### On the bulk modulus, Poisson's ratio and minimum direct gap of crystals of two elements

Calculations with AM05 in VASP yield the bulk modulus, Poisson's ratio and minimum direct gap for 16 crystals of two elements. These values make up the table.

```json
[
  {"crystal": "NaBr", "structure": "rock salt", "bulk modulus (GPa)": 18.98, "Poisson's ratio": 0.251, "minimum direct gap (eV)": 4.14},
  {"crystal": "Rb2O", "structure": "antifluorite", "bulk modulus (GPa)": 24.22, "Poisson's ratio": 0.339, "minimum direct gap (eV)": 2.19},
  {"crystal": "K2O", "structure": "antifluorite", "bulk modulus (GPa)": 28.52, "Poisson's ratio": 0.301, "minimum direct gap (eV)": 2.43},
  {"crystal": "SiO2", "structure": "P3_221", "bulk modulus (GPa)": 28.86, "Poisson's ratio": 0.009, "minimum direct gap (eV)": 6.13},
  {"crystal": "CdTe", "structure": "zinc blende", "bulk modulus (GPa)": 38.72, "Poisson's ratio": 0.334, "minimum direct gap (eV)": 0.69},
  {"crystal": "SrS", "structure": "rock salt", "bulk modulus (GPa)": 50.46, "Poisson's ratio": 0.228, "minimum direct gap (eV)": 2.86},
  {"crystal": "Y2Se3", "structure": "P-3m1", "bulk modulus (GPa)": 58.28, "Poisson's ratio": 0.394, "minimum direct gap (eV)": 1.54},
  {"crystal": "CdS", "structure": "zinc blende", "bulk modulus (GPa)": 58.48, "Poisson's ratio": 0.355, "minimum direct gap (eV)": 1.11},
  {"crystal": "CdS", "structure": "wurtzite", "bulk modulus (GPa)": 58.78, "Poisson's ratio": 0.358, "minimum direct gap (eV)": 1.19},
  {"crystal": "GaAs", "structure": "zinc blende", "bulk modulus (GPa)": 67.20, "Poisson's ratio": 0.234, "minimum direct gap (eV)": 0.46},
  {"crystal": "MgS", "structure": "rock salt", "bulk modulus (GPa)": 77.11, "Poisson's ratio": 0.215, "minimum direct gap (eV)": 3.73},
  {"crystal": "BAs", "structure": "zinc blende", "bulk modulus (GPa)": 139.96, "Poisson's ratio": 0.148, "minimum direct gap (eV)": 3.23},
  {"crystal": "GaN", "structure": "P6_3/mmc", "bulk modulus (GPa)": 159.74, "Poisson's ratio": 0.264, "minimum direct gap (eV)": 1.52},
  {"crystal": "GaN", "structure": "wurtzite", "bulk modulus (GPa)": 186.19, "Poisson's ratio": 0.255, "minimum direct gap (eV)": 2.01},
  {"crystal": "AlN", "structure": "P6_3/mmc", "bulk modulus (GPa)": 214.15, "Poisson's ratio": 0.257, "minimum direct gap (eV)": 3.42},
  {"crystal": "AlN", "structure": "rock salt", "bulk modulus (GPa)": 263.46, "Poisson's ratio": 0.163, "minimum direct gap (eV)": 5.71}
]
```

Within this set, knowing the Poisson's ratio of a crystal says little about its bulk modulus. For the 4 crystals that contain nitrogen, the mean bulk modulus is 205.88 GPa. It is 54.13 GPa for all other crystals.